# Calculated electron affinity, ionisation energy and band gap of films with (010) faces

We calculated the electron affinity, ionisation energy and band gap of 12 films with (010) faces with PBEsol, using GPAW 26.7.0. The results are given in the table. Before these calculations, the structures were relaxed with r2SCAN.

| crystal | crystal structure | film | electron affinity (eV) | ionisation energy (eV) | band gap (eV) |
|---|---|---|---|---|---|
| CaH2(010) | Pnma | 8.9 Å | 1.34 | 4.5 | 3.12 |
| PbSO3(010) | P2_1/m | 10.6 Å | 2.86 | 5.8 | 2.91 |
| Si2N2O(010) | Cmc2_1 | 8.3 Å | 3.13 | 6.3 | 3.20 |
| Cd4TeSeS2(010) | Cm | 4.3 Å | 3.48 | 5.9 | 2.44 |
| SiGe(010) | Ama2 | 11.1 Å, H-capped | 3.72 | 4.7 | 1.01 |
| GaIn3P4(010) | Cm | 8.1 Å | 3.75 | 5.4 | 1.62 |
| PbSnS2(010) | Amm2 | 10.3 Å | 3.93 | 4.8 | 0.88 |
| Si3Sn(010) | Fmm2 | 4.8 Å, H-capped | 3.94 | 5.0 | 1.05 |
| HfTiO4(010) | P2_12_12 | 10.1 Å | 4.03 | 6.8 | 2.74 |
| ZnHg2Te3(010) | Imm2 | 6.9 Å | 4.04 | 5.1 | 1.01 |
| Si2GeN4(010) | P2_1/m | 7.4 Å | 4.69 | 5.7 | 0.97 |
| TiSiO4(010) | Cmmm | 9.4 Å | 6.85 | 7.3 | 0.50 |

TiSiO4(010) has the largest electron affinity, at 6.85 eV, and CaH2(010) the smallest, at 1.34 eV. The electron affinity tends to fall as the band gap rises. An exception is HfTiO4(010). Its band gap is larger than that of SiGe(010) (2.74 eV against 1.01 eV), but its electron affinity is larger: 4.03 eV against 3.72 eV. The 5 crystals that contain silicon have a mean electron affinity of 4.47 eV. The others have a mean of 3.35 eV.